### Mean nearest-neighbour distance, density and elastic constant C12 of crystals that contain germanium

We calculated the mean nearest-neighbour distance, density and elastic constant C12 of 12 crystals that contain germanium with PET-OMat-S in UPET, and the results are listed below.

```
crystal      structure  mean nearest-neighbour distance (Å)  density (g/cm³)  C12 (GPa)
Co5Ni3SiGe3       P3m1                                 2.36            8.607      223.7
Zr3Ag4Ge2        P-62m                                 2.72            8.322       64.9
ZrNiGe          P6_3mc                                 2.52            7.661      103.0
Cr3Ge2           P-6m2                                 2.36            7.067       97.4
Ga2GeC        P6_3/mmc                                 2.34            6.286      174.9
CdGeSbN           P3m1                                 2.18            5.813       37.2
SiGe2Pb           P3m1                                 2.54            5.791       32.4
CdGeAsN           P3m1                                 2.11            5.635       49.4
Al2Ga2PdGe         R3m                                 2.56            5.447       70.8
CdGePN            P3m1                                 2.07            5.090       55.4
EuGeP2            P3m1                                 2.46            4.302       23.5
Na6GeS           P-6m2                                 2.95            1.938       26.4
```

If you sort the crystals by density, the elastic constant C12 generally climbs along with it, if not at every single step. Zr3Ag4Ge2 goes against this: its density is higher than that of Ga2GeC (8.322 g/cm³ against 6.286 g/cm³), yet its elastic constant C12 is lower (64.9 GPa against 174.9 GPa). With only one element changing down its group, the elastic constant C12 drops steadily: CdGePN 55.4 GPa, CdGeAsN 49.4 GPa, CdGeSbN 37.2 GPa.